# Results for elemental crystals: volume per atom and density

For 17 elemental crystals, the volume per atom and density were calculated with r2SCAN, using VASP, and are collected in the table below.

| crystal | structure | volume per atom (Å³) | density (g/cm³) |
|---|---|---|---|
| H | C2/m | 5.2 | 0.32 |
| B | diamond | 8.3 | 2.16 |
| In | P6_3/mmc | 26.5 | 7.21 |
| Y | fcc | 33.2 | 4.44 |
| Te | Pmma | 32.4 | 6.55 |
| Au | P-1 | 17.8 | 18.41 |
| Ir | I4/mmm | 14.3 | 22.32 |
| Tl | I4/mmm | 29.5 | 11.50 |
| F | hcp | 9.5 | 3.32 |
| Rb | hcp | 95.7 | 1.48 |
| Sn | P3_121 | 28.5 | 6.92 |
| As | bcc | 18.8 | 6.62 |
| I | hcp | 40.6 | 5.19 |
| Zr | diamond | 29.7 | 5.09 |
| Pb | hcp | 30.9 | 11.12 |
| Sc | diamond | 32.4 | 2.31 |
| Zn | Cmce | 14.7 | 7.38 |

Comparing the volume per atom with the density, no clear pattern appears in these data. The mean atomic mass in u, divided by the volume per atom in Å³ and multiplied by 1.6605, gives the density in g/cm³. The largest volume per atom belongs to Rb, at 95.7 Å³. The smallest volume per atom belongs to H, at 5.2 Å³.